Crystals of two elements compared by mean nearest-neighbour distance and band gap

I calculated the mean nearest-neighbour distance and band gap for 10 crystals of two elements with PBE, using VASP 6.6.1, and put the results in the table below. The values for mean atomic mass follow from the formula alone and weren't calculated.

| crystal | structure | mean nearest-neighbour distance (Å) | mean atomic mass (u) | band gap (eV) |
|---|---|---|---|---|
| BeO | zinc blende | 1.6578 | 12.51 | 6.84 |
| KF | rock salt | 2.7106 | 29.05 | 5.94 |
| RbF | CsCl type | 2.9919 | 52.23 | 5.89 |
| TlBr | CsCl type | 3.5093 | 142.14 | 2.00 |
| ZrSe2 | P4_2/nmc | 2.6994 | 83.06 | 0.46 |
| MgCd | P3m1 | 3.0724 | 68.36 | 0.00 |
| TaW | P2/m | 2.7512 | 182.39 | 0.00 |
| CdCu | CsCl type | 2.7759 | 87.98 | 0.00 |
| InAs | Immm | 2.8757 | 94.87 | 0.00 |
| AgPb2 | P6/mmm | 3.1889 | 174.09 | 0.00 |

There is a general tendency for the band gap to be smaller where the mean atomic mass is higher, with some exceptions. TlBr doesn't fit that tendency. Its mean atomic mass is higher than that of MgCd (142.14 u against 68.36 u), yet its band gap is larger (2.00 eV against 0.00 eV).